## Results for films that contain ruthenium: work function and density of states near the Fermi level

The table lists the work function and density of states near the Fermi level of 8 films that contain ruthenium. All values were calculated with PBE in VASP. The geometry of each crystal was relaxed beforehand, using PBEsol.

```json
[
  {"crystal": "Al2Ru(10-10)", "crystal structure": "CdI2 type", "film": "9.9 Å", "work function (eV)": 4.28, "DOS within 0.2 eV of the Fermi level (states/eV per atom)": 0.613},
  {"crystal": "PtRu2(001)", "crystal structure": "Immm", "film": "16.3 Å", "work function (eV)": 4.34, "DOS within 0.2 eV of the Fermi level (states/eV per atom)": 1.269},
  {"crystal": "YRu2Si2(100)", "crystal structure": "I4/mmm", "film": "4.1 Å", "work function (eV)": 4.34, "DOS within 0.2 eV of the Fermi level (states/eV per atom)": 0.982},
  {"crystal": "CuRu3(111)", "crystal structure": "Cu3Au type", "film": "4.3 Å", "work function (eV)": 5.13, "DOS within 0.2 eV of the Fermi level (states/eV per atom)": 1.272},
  {"crystal": "Ni3Ru(100)", "crystal structure": "Pmmn", "film": "8.2 Å", "work function (eV)": 5.11, "DOS within 0.2 eV of the Fermi level (states/eV per atom)": 1.731},
  {"crystal": "Al2RuN3(010)", "crystal structure": "Pmmn", "film": "6.2 Å", "work function (eV)": 3.91, "DOS within 0.2 eV of the Fermi level (states/eV per atom)": 0.571},
  {"crystal": "TiAlRu2(110)", "crystal structure": "P4/mmm", "film": "10.7 Å", "work function (eV)": 4.61, "DOS within 0.2 eV of the Fermi level (states/eV per atom)": 0.672},
  {"crystal": "TaVRu2(110)", "crystal structure": "P4/mmm", "film": "4.1 Å", "work function (eV)": 4.45, "DOS within 0.2 eV of the Fermi level (states/eV per atom)": 1.260}
]
```

The density of states near the Fermi level and the work function tend to rise together. Where the density of states near the Fermi level is higher, the work function is mostly larger too. Compare PtRu2(001) with TiAlRu2(110). The density of states near the Fermi level is higher for PtRu2(001) (1.269 states/eV per atom) than for TiAlRu2(110) (0.672 states/eV per atom). Still, the work function of PtRu2(001) is smaller, at 4.34 eV against 4.61 eV. The density of states near the Fermi level of Ni3Ru(100) is 1.731 states/eV per atom, the highest in the table. The density of states near the Fermi level of Al2RuN3(010) is 0.571 states/eV per atom, the lowest.